## Calculated formation energy and maximum atomic spin moment of crystals of four elements

For this exercise we take 18 crystals of four elements and tabulate their formation energy and maximum atomic spin moment. Every value was calculated with PBE+U, using VASP.

```
crystal       structure  formation energy (eV/atom)  max. spin moment of an atom (μB)
Ba4CrRuO8        P4/mmm                       −2.60                               2.7
Sr3FeNiO6          R-3c                       −2.35                               4.2
Ni2TeSe2O8         C2/c                       −1.33                               1.8
K2EuNb2O7        I4/mmm                       −2.96                               6.7
RbZrMnF7           Cmcm                       −3.62                               4.7
MnAlAg2F7          Ima2                       −2.67                               4.7
Sr2GdMn3O8       P4/mmm                       −2.71                               6.8
Li3Ni2BiO6         C2/m                       −1.71                               1.8
Li2VCdF7           Imma                       −2.93                               1.9
K2La2Mn3O10      I4/mmm                       −2.49                               3.3
Ba2Mg2CoF10        C2/m                       −3.70                               2.8
YZnCr3O8           P3m1                       −2.39                               2.6
Eu4Si3GeSn2        Amm2                       −0.49                               6.7
Sr3Cr2WO9      P6_3/mmc                       −2.79                               2.9
GdFe6Ag2Sn4      P6/mmm                        0.00                               7.0
V2CdAg2O7       P-42_1m                       −1.64                               0.0
Gd2Mn12As3P4        P-6                       −0.54                               7.0
Sr3V2PbO9         P-62c                       −2.69                               0.0
```

Looking down the formation energy column, the values run from −3.70 eV/atom for Ba2Mg2CoF10 up to 0.00 eV/atom for GdFe6Ag2Sn4. In this table there is no clear relation between the maximum atomic spin moment and the formation energy. With maximum atomic spin moments of 6.8 μB and 6.7 μB, Sr2GdMn3O8 and Eu4Si3GeSn2 are close in maximum atomic spin moment. Their formation energies, however, are −2.71 eV/atom and −0.49 eV/atom respectively. Averaged over the 3 crystals that contain gadolinium, the formation energy comes to −1.08 eV/atom, compared with −2.42 eV/atom for the rest.